# Crystals of space group P4/mmm that contain arsenic compared by densities of states near the Fermi level

The table below lists the densities of states near the Fermi level of 8 crystals of space group P4/mmm that contain arsenic, calculated with LDA in VASP. The column of mean atomic masses is derived from the formulas and is independent of the calculations.

```
crystal     DOS within 0.2 eV of the Fermi level (states/eV per atom)  mean atomic mass (u)
CsHg4As3                                                        0.384                145.00
CsSn4As3                                                        0.308                104.06
Ga5Sb4As                                                        0.496                 91.06
Mg2PbAsBr3                                                      0.138                 81.49
InPb2AsO6                                                       0.041                 70.01
Mg4As2Se                                                        0.408                 46.58
Al2AsN                                                          0.172                 35.72
Li5MoAs2N                                                       0.363                 32.72
```

Whatever the density of states near the Fermi level, the mean atomic mass varies without any evident dependence on it in this set.